For 6 sheets that contain indium I computed the electron affinity, band gap and ionisation energy with PBE+D3 in VASP 6.6.1. The table gives the results. I used structures that had been relaxed beforehand with PBE+D3(BJ).

| crystal | form | electron affinity (eV) | band gap (eV) | ionisation energy (eV) |
|---|---|---|---|---|
| InCuP2Se6 | single layer | 4.385 | 0.618 | 5.002 |
| In3Se2S | 2 layers | 4.574 | 1.171 | 5.745 |
| GaInSeS | single layer | 4.469 | 1.362 | 5.831 |
| LiInI2Br2 | 2 layers | 5.086 | 1.567 | 6.653 |
| InSe | parallel, Se over In | 4.561 | 1.078 | 5.638 |
| InTe | turned 180°, Te over Te | 3.925 | 1.259 | 5.184 |

Most crystals with a larger electron affinity also have a higher ionisation energy. This does not hold for InCuP2Se6 and InTe. With 4.385 eV against 3.925 eV, InCuP2Se6 has the larger electron affinity, yet its ionisation energy is lower: 5.002 eV against 5.184 eV. Of all entries, LiInI2Br2 shows the largest electron affinity, at 5.086 eV, while the smallest electron affinity belongs to InTe, at 3.925 eV.